The table lists the minimum direct gap and density of 8 crystals of space group Cmmm that contain oxygen, calculated with r2SCAN in VASP.

<table>
<tr><th>crystal</th><th>minimum direct gap (eV)</th><th>density (g/cm³)</th></tr>
<tr><td>NbInO4</td><td>2.50</td><td>6.07</td></tr>
<tr><td>TiC3O8</td><td>1.58</td><td>3.30</td></tr>
<tr><td>ZrGeO4</td><td>1.93</td><td>5.65</td></tr>
<tr><td>SiGe2PbO8</td><td>1.22</td><td>6.99</td></tr>
<tr><td>Lu3NbO7</td><td>3.01</td><td>8.50</td></tr>
<tr><td>HfSn2Pb3O9</td><td>3.19</td><td>9.53</td></tr>
<tr><td>LiTa2AgO6</td><td>1.93</td><td>8.03</td></tr>
<tr><td>MgTa2O6</td><td>3.02</td><td>7.74</td></tr>
</table>

The density and the minimum direct gap tend to go up and down together across the table. ZrGeO4 does not follow this pattern: its minimum direct gap is larger than that of SiGe2PbO8 (1.93 eV against 1.22 eV), yet its density is lower (5.65 g/cm³ against 6.99 g/cm³). The largest minimum direct gap here belongs to HfSn2Pb3O9 (3.19 eV), and the smallest to SiGe2PbO8 (1.22 eV).